## Calculated density and volume per atom of crystals with the hcp structure

I used the unnamed code with RPBE to calculate the density and volume per atom of 10 crystals with the hcp structure, and the table lists the results.

| crystal | density (g/cm³) | volume per atom (Å³) |
|---|---|---|
| Os | 21.9 | 14.4 |
| Re | 20.4 | 15.1 |
| Fe | 8.9 | 10.4 |
| Ni | 8.7 | 11.2 |
| Cd | 7.7 | 24.1 |
| Yb | 7.4 | 38.8 |
| Sb | 7.2 | 28.0 |
| Ge | 6.1 | 19.8 |
| Sc | 2.9 | 25.6 |
| Na | 1.0 | 39.5 |

Where one crystal has a larger volume per atom than another, its density is in most cases lower. The tendency does not hold for Os and Fe. The volume per atom is 14.4 Å³ for Os and 10.4 Å³ for Fe, so it is larger for Os, whereas the density of Os (21.9 g/cm³) is higher than that of Fe (8.9 g/cm³).

The mean atomic mass of Os is 190 u, and that of Fe is 56 u. This difference in mass explains why Os is denser than Fe although each of its atoms occupies more volume. Among these crystals, the density reaches its maximum of 21.9 g/cm³ for Os and its minimum of 1.0 g/cm³ for Na.